The table below lists the density of states near the Fermi level and formation energy of 11 crystals that contain lead, as calculated with PBE in VASP 6.6.1.

| crystal | DOS within 0.2 eV of the Fermi level (states/eV per atom) | formation energy (eV/atom) |
|---|---|---|
| TaSnPbC (Pmm2) | 0.34 | 0.5685 |
| SiPbBi2 (P3m1) | 0.57 | 0.3124 |
| Si5Pb3 (Pmm2) | 0.32 | 0.3730 |
| HfNbPb2O6 (Pmm2) | 0.36 | -2.2760 |
| Si3Ge2PbC2 (Cm) | 0.30 | 0.2713 |
| ZnPb3Te2S2 (P4/mmm) | 0.26 | -0.2863 |
| Si2Ge3Pb5 (Cm) | 0.17 | 0.3048 |
| NiPb3P4 (I-42m) | 0.29 | 0.0916 |
| SiPb (rock salt) | 0.59 | 0.5431 |
| InPb (R-3m) | 0.47 | -0.0014 |
| Au2PbSbP (Amm2) | 0.39 | 0.0021 |

At the upper end of the formation energy values stands TaSnPbC, with 0.5685 eV/atom. At the lower end stands HfNbPb2O6, with -2.2760 eV/atom. The values of the density of states near the Fermi level and of the formation energy appear largely unrelated in the present selection.